### Computed values of mean nearest-neighbour distance, minimum direct gap and formation energy for crystals that contain gallium

This table holds calculated mean nearest-neighbour distance, minimum direct gap and formation energy for 10 crystals that contain gallium. I ran the calculations in the unnamed code at the r2SCAN+rVV10 level. Unlike the other columns, the mean atomic mass comes from the formula, not from the calculations.

```json
[
  {"crystal": "GaTlSeS", "structure": "P-6m2", "mean atomic mass (u)": 96.28, "mean nearest-neighbour distance (Å)": 2.53, "minimum direct gap (eV)": 0.70, "formation energy (eV/atom)": -0.4498},
  {"crystal": "Ga2NCl", "structure": "P-6m2", "mean atomic mass (u)": 47.23, "mean nearest-neighbour distance (Å)": 2.20, "minimum direct gap (eV)": 0.71, "formation energy (eV/atom)": -0.4120},
  {"crystal": "GaBAs2", "structure": "P-6m2", "mean atomic mass (u)": 57.59, "mean nearest-neighbour distance (Å)": 2.17, "minimum direct gap (eV)": 0.81, "formation energy (eV/atom)": 0.5609},
  {"crystal": "Ga2BrN", "structure": "P-6m2", "mean atomic mass (u)": 58.34, "mean nearest-neighbour distance (Å)": 2.27, "minimum direct gap (eV)": 0.94, "formation energy (eV/atom)": -0.2746},
  {"crystal": "GaTe", "structure": "P6_3mc", "mean atomic mass (u)": 98.66, "mean nearest-neighbour distance (Å)": 2.55, "minimum direct gap (eV)": 1.11, "formation energy (eV/atom)": -0.4108},
  {"crystal": "GaSe", "structure": "P6_3mc", "mean atomic mass (u)": 74.35, "mean nearest-neighbour distance (Å)": 2.44, "minimum direct gap (eV)": 1.44, "formation energy (eV/atom)": -0.6766},
  {"crystal": "Ga3As2P", "structure": "Imm2", "mean atomic mass (u)": 65.00, "mean nearest-neighbour distance (Å)": 2.39, "minimum direct gap (eV)": 1.45, "formation energy (eV/atom)": -0.4599},
  {"crystal": "Al4GaP5", "structure": "Imm2", "mean atomic mass (u)": 33.25, "mean nearest-neighbour distance (Å)": 2.36, "minimum direct gap (eV)": 1.89, "formation energy (eV/atom)": -0.6867},
  {"crystal": "Na2GaCoO4", "structure": "C2/m", "mean atomic mass (u)": 29.83, "mean nearest-neighbour distance (Å)": 2.04, "minimum direct gap (eV)": 2.04, "formation energy (eV/atom)": -1.8602},
  {"crystal": "HfGaN2F", "structure": "P-6m2", "mean atomic mass (u)": 59.05, "mean nearest-neighbour distance (Å)": 1.96, "minimum direct gap (eV)": 2.07, "formation energy (eV/atom)": -1.4293}
]
```

I find that a larger minimum direct gap usually goes with a lower formation energy here. The tendency does not hold for Ga2BrN and GaTlSeS. The minimum direct gap of Ga2BrN is larger (0.94 eV against 0.70 eV), but its formation energy (-0.2746 eV/atom) is higher than that of GaTlSeS (-0.4498 eV/atom).